Density of states near the Fermi level and net spin moment per atom calculated for films with (010) faces that contain nickel

The following table contains calculated values of density of states near the Fermi level and net spin moment per atom for 10 films with (010) faces that contain nickel. The calculations were carried out in SIESTA 5.4.2 with PBE. Before these calculations, the crystal structures had been relaxed with PBEsol.

| crystal | crystal structure | film | DOS within 0.2 eV of the Fermi level (states/eV per atom) | net moment per atom (μB) |
|---|---|---|---|---|
| Fe3Ni5Pd2B10(010) | – | 7 Å, Pd at the surface | 0.43 | 0.115 |
| FeNi3B4(010) | Amm2 | 7.1 Å | 0.43 | 0.157 |
| Fe3Co2Ni5B10(010) | – | 7 Å, Co at the surface | 0.53 | 0.190 |
| CoNiB(010) | Ima2 | 7.4 Å | 0.96 | 0.286 |
| FeNiB2(010) | – | 7 Å, Fe at the surface | 0.55 | 0.338 |
| Mn2Fe3Ni5B10(010) | – | 7 Å, Mn at the surface | 0.54 | 0.426 |
| ScMnNi2P2(010) | Pmc2_1 | 13.7 Å | 0.66 | 0.512 |
| CoNiCu(010) | Imm2 | 5.3 Å | 1.25 | 0.808 |
| FeCoNi(010) | Imm2 | 5.3 Å | 1.19 | 1.771 |
| Fe5Ni(010) | Cmmm | 5.9 Å | 0.90 | 2.306 |

The smallest net spin moment per atom in this set, 0.115 μB, belongs to Fe3Ni5Pd2B10(010), and the largest net spin moment per atom, 2.306 μB, belongs to Fe5Ni(010). In general, the net spin moment per atom tends to be larger where the density of states near the Fermi level is higher. This is a tendency, not a strict rule. The trend does not hold everywhere. Compared with Mn2Fe3Ni5B10(010), CoNiB(010) has a higher density of states near the Fermi level (0.96 states/eV per atom against 0.54 states/eV per atom), but its net spin moment per atom is smaller (0.286 μB against 0.426 μB). Another exception is seen when CoNiCu(010) is compared with Fe5Ni(010). Although the density of states near the Fermi level of CoNiCu(010) is higher (1.25 states/eV per atom versus 0.90 states/eV per atom), the net spin moment per atom of CoNiCu(010) is smaller, with 0.808 μB against 2.306 μB. For the 6 crystals that contain boron, the net spin moment per atom averages 0.252 μB. The remaining crystals average 1.349 μB.